**Crystals of two elements: Debye temperature, estimated Vickers hardness, minimum optical phonon frequency and bulk modulus**

The table below gives the Debye temperature, estimated Vickers hardness, minimum optical phonon frequency and bulk modulus of 8 crystals of two elements, which I calculated with PET-OMAD-S in UPET.

```
crystal          elastic Debye temperature (K)  estimated Vickers hardness (GPa)  min. optical phonon at Γ (cm⁻¹)  bulk modulus (GPa)
Si5C3 (P-43m)                            857.5                              16.1                              237               159.4
Si7C (Amm2)                              622.2                               9.0                               66               100.0
Si9C (Imm2)                              621.3                               9.0                              109                99.3
Ge7C (Pmn2_1)                            343.4                               6.5                               42                77.7
Si3Ge7 (R3m)                             365.8                               6.5                               46                70.9
Si5Sn3 (P-43m)                           311.9                               4.7                               59                64.0
Ge7Sn3 (R3m)                             250.9                               4.2                               32                52.9
GeSn (wurtzite)                          226.8                               3.7                               37                47.4
```

I see a general tendency for estimated Vickers hardness and Debye temperature to increase together. The Debye temperature ranges from 226.8 K for GeSn to 857.5 K for Si5C3. I find a mean Debye temperature of 611.1 K for the 4 crystals that contain carbon and of 288.9 K for the remainder.